### Films that contain gallium: ionisation energy and band gap from calculation

For 14 films that contain gallium, the ionisation energy and band gap were calculated with HSE06@PBE in GPAW, and the table gathers the results. The atomic positions and cell shapes were taken from PBEsol relaxations done beforehand.

| crystal | crystal structure | film | ionisation energy (eV) | band gap (eV) |
|---|---|---|---|---|
| Ga3SbAs2(100) | Imm2 | 4.1 Å | 5.41 | 2.002 |
| Al3GaS6(010) | Cm | 7.2 Å | 6.57 | 2.576 |
| Ga3As2P(010) | Imm2 | 17.8 Å | 5.35 | 1.506 |
| AlGa4N5(100) | I-4 | 10.6 Å | 6.33 | 0.595 |
| Ga3AlN4(010) | Cm | 6.3 Å | 6.78 | 3.314 |
| Al4Ga2Sb3P3(11-20) | – | 9 Å, P at the surface | 5.34 | 1.212 |
| AlGa2In3P6(100) | C2 | 12.0 Å | 5.79 | 1.888 |
| Al2GaAs3(11-20) | P3m1 | 4.0 Å | 5.89 | 2.468 |
| GaP(110) | zinc blende | 13.5 Å | 5.74 | 1.598 |
| AlGaInN3(100) | P2_1 | 9.8 Å | 6.36 | 2.570 |
| Ga2Se3(010) | Cc | 5.8 Å | 6.10 | 2.254 |
| GaInP2(11-20) | R3m | 7.9 Å | 5.36 | 1.491 |
| GaN(110) | zinc blende | 15.9 Å | 6.63 | 2.814 |
| NbGaO4(010) | Cmmm | 13.4 Å | 8.43 | 3.845 |

AlGa4N5(100) has the smallest band gap in the set, 0.595 eV, while that of NbGaO4(010) is the largest, at 3.845 eV. Where the band gap is larger, the ionisation energy is usually higher too. One pair that goes against it is Ga3SbAs2(100) and AlGa4N5(100). Although Ga3SbAs2(100) has the larger band gap, 2.002 eV compared with 0.595 eV, its ionisation energy of 5.41 eV is lower than the 6.33 eV of AlGa4N5(100). Those that contain phosphorus, 5 in all, reach a mean band gap of 1.539 eV, while the remaining crystals average 2.493 eV.